The table below lists the density of states near the Fermi level, energy above the bulk and mean nearest-neighbour distance of 6 sheets that contain titanium, all calculated with rev-vdW-DF2 in VASP 6.6.1.

```
crystal            form  DOS within 0.2 eV of the Fermi level (states/eV per atom)  energy above the bulk (J/m²)  mean nearest-neighbour distance (Å)
TiCdNiTe4  single layer                                                        0.8                          0.41                                 2.74
TiTe2          2 layers                                                        0.5                          0.44                                 2.79
TiSe2          5 layers                                                        0.3                          0.42                                 2.55
TiPtTeSe3  single layer                                                        0.3                          0.40                                 2.52
TiSnSe3S       2 layers                                                        0.2                          0.31                                 2.54
Zr2TiSe6       2 layers                                                        0.2                          0.36                                 2.62
```

As for the energy above the bulk, the two ends of the range are marked by TiTe2 with 0.44 J/m² and by TiSnSe3S with 0.31 J/m². On the whole, the energy above the bulk rises along with the density of states near the Fermi level: where the density of states near the Fermi level is higher, the energy above the bulk is usually higher too. Contrary to this tendency, TiCdNiTe4 has a higher density of states near the Fermi level than TiTe2 (0.8 states/eV per atom against 0.5 states/eV per atom), while its energy above the bulk is lower (0.41 J/m² against 0.44 J/m²).